# Calculated density and volume per atom of crystals of space group Fd-3m

Calculated values of density and volume per atom are reported here for 12 crystals of space group Fd-3m. All calculations used PBE as implemented in the unnamed code.

| crystal | density (g/cm³) | volume per atom (Å³) |
|---|---|---|
| Si3P4 | 2.9 | 17.31 |
| Tl2H | 4.9 | 46.63 |
| BaN | 6.0 | 21.11 |
| TlH4 | 6.1 | 11.39 |
| Zn4O | 6.2 | 14.88 |
| LiRu | 7.0 | 12.74 |
| SnTe | 7.1 | 28.68 |
| GaCo | 8.5 | 12.63 |
| Hg2Ru2O7 | 8.7 | 12.44 |
| RbOs | 10.0 | 22.94 |
| WTe | 12.9 | 20.07 |
| Pt | 19.4 | 16.72 |

The largest volume per atom in the table belongs to Tl2H (46.63 Å³), the smallest to TlH4 (11.39 Å³). No clear relation between volume per atom and density is seen in this table. Density follows directly from two quantities, the mean atomic mass and the volume per atom. In u and Å³, their ratio times 1.6605 is the density in g/cm³.